### Elastic constant C33, estimated Vickers hardness and effective hole mass of crystals of space group P3m1

The following table gathers 10 crystals of space group P3m1. For each of them, the elastic constant C33, estimated Vickers hardness and effective hole mass were obtained by calculation with r2SCAN in VASP.

| crystal | C33 (GPa) | estimated Vickers hardness (GPa) | hole mass (mₑ) |
|---|---|---|---|
| AlGa2N3 | 427.32 | 18 | 0.49 |
| Al2InSb3 | 101.37 | 4 | 0.16 |
| AlInP2 | 165.07 | 6 | 0.34 |
| GaIn2N3 | 307.13 | 10 | 0.17 |
| AlGa2Sb3 | 110.29 | 5 | 0.10 |
| InAlSb2 | 104.78 | 4 | 0.14 |
| GaBP2 | 320.84 | 13 | 0.32 |
| AlB2PN2 | 552.69 | 21 | 0.36 |
| GaInN2 | 320.87 | 11 | 0.24 |
| GaB2PN2 | 546.56 | 17 | 0.36 |

A higher elastic constant C33 mostly goes together with a higher estimated Vickers hardness in this table, although some crystals depart from this. GaInN2 is an exception: its elastic constant C33 is higher than that of GaBP2 (320.87 GPa against 320.84 GPa), yet its estimated Vickers hardness is lower, 11 GPa against 13 GPa. Among the 3 crystals that contain antimony, the mean elastic constant C33 is 105.48 GPa. The remaining crystals have a mean of 377.21 GPa.